# Band gaps for a set of crystals that contain oxygen

Calculations with PBEsol+D3(BJ), carried out in GPAW 26.7.0, give the band gaps of the 13 crystals that contain oxygen listed below. Structural relaxation had already been done with PBE, and the calculations use those structures. The mean atomic mass in the table is not a result of the calculations but follows from the formula.

```
crystal      structure  mean atomic mass (u)  band gap (eV)
Rb2SnO2     P2_12_12_1                    64          2.211
CdO        zinc blende                    64          0.000
Au2SbAsO8           C2                    60          1.736
BaO2            I4/mmm                    56          2.114
ZnO           wurtzite                    41          0.620
ZnO        zinc blende                    41          0.522
ZnO             P6_3mc                    41          0.585
Li5In3O4          C2/m                    37          0.000
SnSiO4              C2                    35          2.885
AlGaO3             R3c                    29          3.574
NaGaSi2O6         C2/c                    24          4.098
SiO2          P4_12_12                    20          5.513
Mg2B2O5            P-1                    17          4.934
```

A mean band gap of 4.165 eV is found for the 3 crystals that contain silicon, compared with 1.630 eV for the others. A tendency can be seen for the band gap to be smaller in crystals whose mean atomic mass is higher. An exception to the tendency is found in Rb2SnO2 and Li5In3O4, where the mean atomic mass is higher for Rb2SnO2 (64 u versus 37 u) while the band gap of Rb2SnO2 is larger (2.211 eV versus 0.000 eV).